## Calculated maximum atomic spin moment and density of states near the Fermi level of crystals of space group R-3m

Using VASP, we computed the maximum atomic spin moment and density of states near the Fermi level of 9 crystals of space group R-3m at the PBE level. The results are listed in the table. The geometries underlying these results were relaxed with PBEsol in a preceding step. The column for the mean atomic mass contains values derived from the chemical formulae, not from the calculations.

\begin{tabular}{lrrr}
\hline
crystal & mean atomic mass (u) & max. spin moment of an atom (μB) & DOS within 0.2 eV of the Fermi level (states/eV per atom) \\
\hline
MnFeCo3Pt3 & 109.10 & 3.1 & 1.00 \\
Co2Ni2Pd & 68.33 & 1.8 & 1.23 \\
Mn2SeO & 51.21 & 3.8 & 0.45 \\
CeMg4Ag2Pt & 81.02 & 0.9 & 1.55 \\
In2FeCu4Mo & 79.45 & 2.8 & 0.82 \\
CoNi6Pt & 75.77 & 1.9 & 1.48 \\
MnFeCo3Pd3 & 75.86 & 3.4 & 0.97 \\
MnFeCo3Ni3 & 57.96 & 2.7 & 1.13 \\
CoNiW4 & 142.16 & 0.7 & 1.05 \\
\hline
\end{tabular}

With a maximum atomic spin moment of 3.8 μB, Mn2SeO stands at the upper end of the range, while CoNiW4, at 0.7 μB, marks the lower end. A higher density of states near the Fermi level is, for most of the crystals, accompanied by a smaller maximum atomic spin moment. For CoNi6Pt and CoNiW4 the trend is reversed: CoNi6Pt has the higher density of states near the Fermi level of the two (1.48 states/eV per atom against 1.05 states/eV per atom), while its maximum atomic spin moment is larger (1.9 μB against 0.7 μB). The maximum atomic spin moment shows no monotonic trend along MnFeCo3Ni3 2.7 μB, MnFeCo3Pd3 3.4 μB, MnFeCo3Pt3 3.1 μB, although only one element changes, descending through its group. Separating the 4 crystals that contain manganese from the rest gives mean values of the maximum atomic spin moment of 3.2 μB and 1.6 μB, respectively.